The table lists the formation energy, volume per atom, density and density of states near the Fermi level of 16 crystals that contain tungsten, all calculated with r2SCAN in the unnamed code.

```
crystal	structure	formation energy (eV/atom)	volume per atom (Å³)	density (g/cm³)	DOS within 0.2 eV of the Fermi level (states/eV per atom)
AlWO4	Cmmm	-2.66	9.9	7.7	0.16
IrWO4	Cmmm	-1.53	11.0	11.1	0.23
Nb2CrWN2	P4mm	-0.84	11.8	10.6	0.31
TaRuWC	P-6m2	-0.22	13.3	14.9	0.54
YbWSnO6	P4mm	-2.41	13.4	7.9	0.66
TaWSiC	Pmm2	-0.04	13.6	12.4	0.39
WMoSi2Ge2	Amm2	-0.16	14.2	9.4	0.09
Pd3Rh5W	Imm2	-0.08	14.2	13.2	0.95
TiCuPtW	P4mm	-0.18	14.8	13.8	0.96
Al2W	P6_222	-0.03	15.2	8.7	0.70
ReW7	C2/m	0.01	15.8	19.4	0.54
WMo	Cmmm	0.00	15.8	14.7	0.49
W5Mo2	Fmmm	0.01	15.8	16.6	0.47
Ti2W3	Fmmm	-0.01	16.0	13.4	1.05
Ti2AlW	P4/mmm	-0.30	16.1	7.9	0.55
Ta2AlW	P4_2/mmc	-0.13	16.6	14.3	1.13
```

Of all entries, Ta2AlW shows the largest volume per atom and AlWO4 the smallest volume per atom. The formation energy and the volume per atom tend to rise together: a higher formation energy usually comes with a larger volume per atom. TaWSiC and Ti2AlW go against the tendency. With -0.04 eV/atom against -0.30 eV/atom, the formation energy of TaWSiC is higher, while its volume per atom, 13.6 Å³, is smaller than that of Ti2AlW, 16.1 Å³. The trend also fails for ReW7 relative to Ta2AlW. Although its formation energy is higher (0.01 eV/atom versus -0.13 eV/atom), ReW7 has a volume per atom of 15.8 Å³, which is smaller than the 16.6 Å³ of Ta2AlW. Averaged over the 3 crystals that contain oxygen, the volume per atom is 11.4 Å³. For the remaining crystals it is 14.9 Å³.